Maximum gap near the Fermi level and defect formation energy for helium interstitials

Below are maximum gap near the Fermi level and defect formation energy of 9 helium interstitials, all computed with PBEsol in VASP 6.6.1.

```
crystal    crystal structure                                                                      defect  max. gap near the Fermi level (eV)  defect formation energy (eV)
AlGaIn6N8               P3m1                                           He interstitial, cell of 33 atoms                                0.43                         1.130
Ga4InN5                  I-4                                           He interstitial, cell of 31 atoms                                1.24                         2.070
Si2C3                  I-4m2                                           He interstitial, cell of 51 atoms                                1.32                         3.106
MgZnO2                  P3m1                                           He interstitial, cell of 37 atoms                                1.82                         1.036
MgZnS2                 P-4m2  He interstitial, +1.5% biaxial strain in the (001) plane, cell of 33 atoms                                2.49                         0.626
ZrO2                    Pnma                                           He interstitial, cell of 25 atoms                                4.26                         0.014
PaNa3F8               I4/mmm                                           He interstitial, cell of 25 atoms                                4.57                         0.279
Ba2SrP2O8               R-3m                                           He interstitial, cell of 27 atoms                                5.44                         1.080
SiO2                P4_12_12                                           He interstitial, cell of 25 atoms                                5.72                         0.205
```

As defect formation energy rises, maximum gap near the Fermi level mostly falls. Against this tendency, the defect formation energy of the He interstitial in Si2C3 exceeds that of the He interstitial in AlGaIn6N8 (3.106 eV against 1.130 eV), while its maximum gap near the Fermi level is larger: 1.32 eV against 0.43 eV.

The energies given are for neutral defects and for atoms exchanged with the pure elements.